Calculated values of density, mean nearest-neighbour distance and band gap follow for 8 crystals that contain oxygen. Method: PBE+U. Program: SIESTA.

```
crystal,density (g/cm³),mean nearest-neighbour distance (Å),band gap (eV)
CoAgO2 (R-3m),7.7,2.1016,1.31
ZnGeO3 (R-3),5.9,1.9400,1.95
Sr2TiSnO6 (I4/m),5.5,2.1246,2.62
BaSrZrTiO6 (F-43m),5.5,2.1905,2.50
ZrGeO4 (Cmmm),5.4,1.9804,1.03
CuPb2H4BrClO4 (P4mm),5.3,1.5398,1.41
TiO2 (Pbcn),4.1,1.9302,2.67
Li2NiP2O7 (Imma),2.8,1.6553,1.93
```

In most cases, a larger mean nearest-neighbour distance goes with a higher density. Compare BaSrZrTiO6 and CoAgO2. Mean nearest-neighbour distance: 2.1905 Å and 2.1016 Å. Density: 5.5 g/cm³ and 7.7 g/cm³. So BaSrZrTiO6 has the larger mean nearest-neighbour distance but the lower density.

The density of CoAgO2 is the highest in the set (7.7 g/cm³). The density of Li2NiP2O7 is the lowest (2.8 g/cm³). A similar mean nearest-neighbour distance does not mean a similar density. CoAgO2 and Sr2TiSnO6 show 2.1016 Å and 2.1246 Å, but 7.7 g/cm³ and 5.5 g/cm³.